# Table of outward shift of the neighbours and maximum gap near the Fermi level for point defects in crystals that contain tin

This data set lists the outward shift of the neighbours and maximum gap near the Fermi level of 9 point defects in crystals that contain tin, all calculated with PBEsol in VASP 6.6.1.

```
crystal,crystal structure,defect,mean outward shift of neighbours (Å),max. gap near the Fermi level (eV)
SnO,–,"Sn vacancy, sheet, cell of 35 atoms",0.3,2.84
Li2WSnO6,R3,"W vacancy, cell of 39 atoms",0.2,1.94
HfSnO4,I4_1md,"O vacancy (next to 2 Hf and 1 Sn), cell of 23 atoms",-0.1,1.69
Li2SnN2,P-3m1,"Sn vacancy, cell of 44 atoms",0.2,1.55
Si2GeSn3N8,Pm,"Si-on-Sn antisite (site 2 of 3), cell of 28 atoms",-0.2,1.41
MgZnSnO4,Imma,"Zn-on-Mg antisite, cell of 28 atoms",0.0,1.29
ZnCdSn2O6,R3,"Zn-on-Cd antisite, cell of 40 atoms",-0.1,1.18
Sn4SeS7,R3m,"S-on-Sn antisite (next to 5 S and 1 Se), cell of 24 atoms",-0.1,0.83
SiSnC2,P3m1,"C-on-Si antisite (site 3 of 3), cell of 36 atoms",-0.2,0.58
```

Of all entries, the Sn vacancy in SnO has the largest maximum gap near the Fermi level, at 2.84 eV, while the C-on-Si antisite in SiSnC2 has the smallest maximum gap near the Fermi level, at 0.58 eV. A larger outward shift of the neighbours mostly goes together with a larger maximum gap near the Fermi level in this set, with some exceptions. An example that runs the other way is the S-on-Sn antisite in Sn4SeS7, whose outward shift of the neighbours of -0.1 Å is larger than the -0.2 Å of the Si-on-Sn antisite in Si2GeSn3N8, while its maximum gap near the Fermi level, 0.83 eV, is smaller than the 1.41 eV found for the Si-on-Sn antisite in Si2GeSn3N8. A further exception is the Zn-on-Mg antisite in MgZnSnO4, which has a larger outward shift of the neighbours than the O vacancy in HfSnO4 (0.0 Å against -0.1 Å), yet its maximum gap near the Fermi level, at 1.29 eV, is smaller than that of the O vacancy in HfSnO4, which is 1.69 eV. The mean maximum gap near the Fermi level is 1.79 eV among the 5 crystals that contain oxygen and 1.09 eV among the rest.